**Crystals that contain oxygen: minimum direct gap and effective hole mass from calculation**

The values in the table are the minimum direct gap and effective hole mass of 8 crystals that contain oxygen, each calculated with RPBE in SIESTA. Before these calculations, the crystal structures had been relaxed with LDA.

```json
[
  {"crystal": "SnPbBi2O6 (R3)", "minimum direct gap (eV)": 2.38, "hole mass (mₑ)": 1.3},
  {"crystal": "BaCaHf2O6 (Pm)", "minimum direct gap (eV)": 3.91, "hole mass (mₑ)": 1.7},
  {"crystal": "ScInO3 (R-3)", "minimum direct gap (eV)": 3.81, "hole mass (mₑ)": 1.8},
  {"crystal": "Ca2TaAlO6 (I4/m)", "minimum direct gap (eV)": 4.20, "hole mass (mₑ)": 1.9},
  {"crystal": "Ge3SnO8 (C2/m)", "minimum direct gap (eV)": 1.50, "hole mass (mₑ)": 1.4},
  {"crystal": "MgSiO3 (C2/m)", "minimum direct gap (eV)": 5.18, "hole mass (mₑ)": 2.6},
  {"crystal": "BaCaTi2O6 (Pm)", "minimum direct gap (eV)": 2.27, "hole mass (mₑ)": 1.2},
  {"crystal": "BaCaZr2O6 (Pm)", "minimum direct gap (eV)": 3.50, "hole mass (mₑ)": 1.7}
]
```

Among these crystals, MgSiO3 had the largest effective hole mass, at 2.6 mₑ, and BaCaTi2O6 the smallest, at 1.2 mₑ. The effective hole mass and the minimum direct gap tended to go up together in this table. One exception was ScInO3 compared with BaCaHf2O6. Its effective hole mass was larger, at 1.8 mₑ versus 1.7 mₑ, but its minimum direct gap, at 3.81 eV, was smaller than the 3.91 eV of BaCaHf2O6.